Substitution energy and change in volume per atom for a set of cadmium-doped crystals that contain lead

We calculated the substitution energy and change in volume per atom of 6 cadmium-doped crystals that contain lead with PBEsol. The runs were done in VASP 6.6.1. The table shows the results.

```
crystal     crystal structure                      defect  substitution energy (eV)  change in volume (%)
Ga4SiPb                   R3m  Cd-doped, cell of 24 atoms                      -0.1                  -1.7
Ni3Pb2S2                 R-3m  Cd-doped, cell of 28 atoms                       0.0                  -1.2
Pt3Pb              Cu3Au type  Cd-doped, cell of 32 atoms                      -0.7                  -0.9
ZnPd6Pb                P4/mmm  Cd-doped, cell of 32 atoms                       0.2                  -0.8
Au2PbP2                  Cmcm  Cd-doped, cell of 30 atoms                       0.5                   0.8
Li2Ta2PbO7             I4/mmm  Cd-doped, cell of 24 atoms                       3.7                   3.9
```

Crystals with a higher substitution energy mostly have a larger change in volume per atom. The tendency does not hold for Cd-doped Ga4SiPb and Cd-doped Pt3Pb. The substitution energy of Cd-doped Ga4SiPb is higher (-0.1 eV, against -0.7 eV for Cd-doped Pt3Pb). Its change in volume per atom is smaller (-1.7 %, against -0.9 %). The change in volume per atom ranges from -1.7 % for Cd-doped Ga4SiPb to 3.9 % for Cd-doped Li2Ta2PbO7.